Elastic constant C44, minimum direct gap and elastic constant C33 of selected crystals of three elements

We report the elastic constant C44, minimum direct gap and elastic constant C33 of 19 crystals of three elements. All values were obtained from PBE calculations performed with CP2K 2026.2.

```json
[
  {"crystal": "KNbS3 (R3m)", "C44 (GPa)": 1, "minimum direct gap (eV)": 1.325, "C33 (GPa)": 62},
  {"crystal": "NbCuO3 (R-3c)", "C44 (GPa)": 60, "minimum direct gap (eV)": 0.388, "C33 (GPa)": 259},
  {"crystal": "LiAsSe2 (R-3m)", "C44 (GPa)": 24, "minimum direct gap (eV)": 1.160, "C33 (GPa)": 67},
  {"crystal": "AlAsO4 (I-4)", "C44 (GPa)": 19, "minimum direct gap (eV)": 4.196, "C33 (GPa)": 49},
  {"crystal": "InBN2 (P-4m2)", "C44 (GPa)": 110, "minimum direct gap (eV)": 0.675, "C33 (GPa)": 402},
  {"crystal": "GaInP2 (P-4m2)", "C44 (GPa)": 50, "minimum direct gap (eV)": 0.683, "C33 (GPa)": 104},
  {"crystal": "HgPbS2 (R-3m)", "C44 (GPa)": 2, "minimum direct gap (eV)": 0.817, "C33 (GPa)": 82},
  {"crystal": "B2SbAs (P-4m2)", "C44 (GPa)": 116, "minimum direct gap (eV)": 0.969, "C33 (GPa)": 218},
  {"crystal": "Al2InSb3 (P3m1)", "C44 (GPa)": 23, "minimum direct gap (eV)": 0.431, "C33 (GPa)": 90},
  {"crystal": "AlB2N3 (I-4m2)", "C44 (GPa)": 244, "minimum direct gap (eV)": 3.612, "C33 (GPa)": 585},
  {"crystal": "Li4PCl (R-3m)", "C44 (GPa)": 11, "minimum direct gap (eV)": 0.756, "C33 (GPa)": 37},
  {"crystal": "LiSbS2 (P-3m1)", "C44 (GPa)": 14, "minimum direct gap (eV)": 1.157, "C33 (GPa)": 75},
  {"crystal": "YGaN2 (R3m)", "C44 (GPa)": 11, "minimum direct gap (eV)": 1.221, "C33 (GPa)": 250},
  {"crystal": "Sr4Sb2O (I4/mmm)", "C44 (GPa)": 25, "minimum direct gap (eV)": 1.137, "C33 (GPa)": 73},
  {"crystal": "Cd2TeSe (P-4m2)", "C44 (GPa)": 19, "minimum direct gap (eV)": 0.378, "C33 (GPa)": 50},
  {"crystal": "YAgS2 (R-3m)", "C44 (GPa)": 3, "minimum direct gap (eV)": 2.247, "C33 (GPa)": 72},
  {"crystal": "SrAs2O6 (P-31m)", "C44 (GPa)": 42, "minimum direct gap (eV)": 3.160, "C33 (GPa)": 138},
  {"crystal": "CsNaCl2 (R-3m)", "C44 (GPa)": 11, "minimum direct gap (eV)": 4.503, "C33 (GPa)": 30},
  {"crystal": "HfZnO3 (R3c)", "C44 (GPa)": 80, "minimum direct gap (eV)": 3.433, "C33 (GPa)": 243}
]
```

With some exceptions, the crystals with a higher elastic constant C44 also show a higher elastic constant C33. One departure from the trend concerns Sr4Sb2O and YGaN2: the elastic constant C44 of Sr4Sb2O is higher (25 GPa versus 11 GPa), yet its elastic constant C33 (73 GPa) is lower than that of YGaN2 (250 GPa).

The highest elastic constant C33 in the table, 585 GPa, belongs to AlB2N3, and the lowest, 30 GPa, to CsNaCl2. Crystals that contain nitrogen, 3 in number, show a mean elastic constant C33 of 412 GPa, whereas the others show a mean of 103 GPa.